### Selenium vacancies in crystals that contain sulfur and their maximum shift of a host atom and outward shift of the neighbours

We look at the maximum shift of a host atom and outward shift of the neighbours of 17 selenium vacancies in crystals that contain sulfur. The numbers are calculated, not measured. The method is PBE+D3(BJ), and the program is GPAW 26.7.0.

\begin{tabular}{lrrrr}
\hline
crystal & crystal structure & defect & max. shift of a host atom (Å) & mean outward shift of neighbours (Å) \\
\hline
ZrSeS & P-6m2 & Se vacancy, cell of 23 atoms & 0.528 & 0.23 \\
SnSeS & P3m1 & Se vacancy, +0.8\% biaxial strain in the (0001) plane, cell of 26 atoms & 0.218 & 0.21 \\
HfReSe2S2 & P-6m2 & Se vacancy, cell of 23 atoms & 0.406 & 0.21 \\
ZrSnSe2S2 & Pm & Se vacancy (next to 2 Sn and 1 Zr), cell of 23 atoms & 0.298 & 0.20 \\
HfSeS & P3m1 & Se vacancy (site 2 of 3), cell of 35 atoms & 0.061 & 0.06 \\
Zr2SeS3 & P3m1 & Se vacancy, cell of 23 atoms & 0.058 & 0.05 \\
HfTiSeS3 & P3m1 & Se vacancy, cell of 23 atoms & 0.023 & 0.02 \\
ZrSnSeS3 & P3m1 & Se vacancy, cell of 23 atoms & 0.639 & -0.01 \\
NbMoSe2S2 & P3m1 & Se vacancy (next to 3 Mo), cell of 23 atoms & 0.044 & -0.03 \\
WMoSe3S & P3m1 & Se vacancy (site 1 of 3), cell of 23 atoms & 0.044 & -0.03 \\
Mo2SeS3 & Pmn2\_1 & Se vacancy, cell of 23 atoms & 0.053 & -0.05 \\
NbWSe2S2 & P3m1 & Se vacancy (next to 3 W), cell of 23 atoms & 0.067 & -0.06 \\
W2SeS3 & P-3m1 & Se vacancy, cell of 35 atoms & 0.071 & -0.06 \\
W2Se3S & P3m1 & Se vacancy (site 1 of 3), cell of 23 atoms & 0.095 & -0.08 \\
Ga3InSe3S & P3m1 & Se vacancy (site 3 of 3), cell of 31 atoms & 0.185 & -0.18 \\
Al4Se3S & P3m1 & Se vacancy (site 3 of 3), cell of 31 atoms & 0.263 & -0.25 \\
Ga3Se2S & Cm & Se vacancy (site 3 of 4), cell of 35 atoms & 0.365 & -0.29 \\
\hline
\end{tabular}

Of all crystals in the table, the Se vacancy in ZrSeS has the largest outward shift of the neighbours, at 0.23 Å. The smallest outward shift of the neighbours belongs to the Se vacancy in Ga3Se2S, at -0.29 Å. For these crystals, the maximum shift of a host atom and the outward shift of the neighbours appear unrelated. The mean outward shift of the neighbours is 0.13 Å for the 3 crystals that contain tin. It is -0.03 Å for the others.